**Crystals of space group C2/m compared by effective electron mass, band gap and effective hole mass**

This memo covers 7 crystals of space group C2/m. Their effective electron mass, band gap and effective hole mass come from HSE06 calculations run in the unnamed code and are given in the table that follows.

```
crystal,electron mass (mₑ),band gap (eV),hole mass (mₑ)
ScAlIn2O6,0.33,3.2,1.481
La2ScAlO6,0.71,5.5,1.399
La2ScGaO6,0.79,5.6,1.202
ScAlGa2O6,0.37,3.6,1.200
Lu2ScAlO6,0.53,5.6,1.174
Y2ScAlO6,0.87,5.9,1.040
Si,0.30,0.8,0.255
```

- Sorting by effective electron mass and by band gap gives broadly similar orders, since crystals with a larger effective electron mass tend to have a larger band gap.
- When La2ScAlO6 and Lu2ScAlO6 are compared, the tendency is reversed: La2ScAlO6 has the larger effective electron mass, 0.71 mₑ against 0.53 mₑ, yet its band gap is smaller, 5.5 eV against 5.6 eV.
- The band gap spans a range from 0.8 eV for Si up to 5.9 eV for Y2ScAlO6.